**Table of ionisation energy and minimum direct gap for films with (001) faces**

Here are 16 films with (001) faces with their ionisation energy and minimum direct gap. The values come from LDA calculations run in CP2K 2026.2. These runs start from structures that PBE had already relaxed.

```
crystal       crystal structure              film  ionisation energy (eV)  minimum direct gap (eV)
Sc2AlN3(001)               Immm            13.9 Å                   3.713                    0.600
SiGe6(001)                 C2/m   9.2 Å, H-capped                   4.186                    0.985
Mg2ZnO3(001)               Immm            18.2 Å                   4.578                    1.284
Ge(001)                P4_32_12   8.9 Å, H-capped                   4.771                    1.338
Si2Ge(001)                 C2/m   4.5 Å, H-capped                   4.892                    1.885
Si(001)                    C2/m  11.1 Å, H-capped                   4.957                    1.303
KSbSe2(001)                P2/c            12.5 Å                   5.102                    0.967
La2SO6(001)                C2/c             4.0 Å                   5.627                    4.257
AgCl(001)             rock salt            16.8 Å                   5.917                    1.919
ZrO2(001)              I4_1/amd             5.4 Å                   6.219                    3.516
AlGaS3(001)                C2/m             6.9 Å                   6.656                    1.905
NaVO3(001)                 C2/c             8.4 Å                   6.752                    2.846
TiO2(001)                  Pnma            13.6 Å                   6.809                    2.489
ScGaO3(001)                C2/m            17.6 Å                   6.932                    2.337
MgGeO3(001)                C2/m            11.8 Å                   7.219                    2.269
CaZnF4(001)              I4_1/a             8.4 Å                   8.685                    4.770
```

The largest minimum direct gap belongs to CaZnF4(001) (4.770 eV), the smallest to Sc2AlN3(001) (0.600 eV). There is a rough trend. A higher ionisation energy usually comes with a larger minimum direct gap.

This does not hold for MgGeO3(001) and La2SO6(001), though: the ionisation energy of MgGeO3(001) is higher (7.219 eV compared with 5.627 eV), yet its minimum direct gap is smaller than that of La2SO6(001) (2.269 eV compared with 4.257 eV). A further exception: KSbSe2(001) has a higher ionisation energy than Ge(001) (5.102 eV and 4.771 eV), and still its minimum direct gap of 0.967 eV is smaller than the 1.338 eV of Ge(001).